Calculated band gap and electron affinity of films that contain magnesium

Using SIESTA at the PBEsol level, we obtain the band gap and electron affinity of 10 films that contain magnesium, listed in the table. We first relax all structures with r2SCAN and then run the calculations on them.

| crystal | crystal structure | film | band gap (eV) | electron affinity (eV) |
|---|---|---|---|---|
| KMgNiIO6(11-20) | P312 | 5.2 Å | 0.149 | 5.6 |
| Mg4ZnO5(100) | C2/m | 17.2 Å | 0.276 | 3.8 |
| MgZn4SeS4(11-20) | R3m | 7.7 Å | 2.735 | 3.2 |
| MgZn4O5(110) | I4/mmm | 6.4 Å | 1.323 | 3.4 |
| MgH2(001) | rutile | 18.0 Å | 3.223 | 2.0 |
| MgZnO2(11-20) | R3m | 8.1 Å | 2.043 | 3.3 |
| Mg5ZnO6(100) | C2/m | 19.0 Å | 3.462 | 1.4 |
| MgScGaO4(11-20) | R3m | 6.6 Å | 3.301 | 2.4 |
| BaMgC2O6(11-20) | R-3m | 5.0 Å | 4.139 | 2.0 |
| MgPbSeS(11-20) | P-6m2 | 7.9 Å | 1.647 | 3.6 |

- The table shows a tendency for the band gap to decrease as the electron affinity increases.
- MgScGaO4(11-20) departs from this tendency. Its electron affinity is larger than that of MgH2(001) (2.4 eV against 2.0 eV), but its band gap is larger (3.301 eV against 3.223 eV).
- Among the crystals, KMgNiIO6(11-20) reaches the largest electron affinity with 5.6 eV, while Mg5ZnO6(100) shows the smallest electron affinity with 1.4 eV.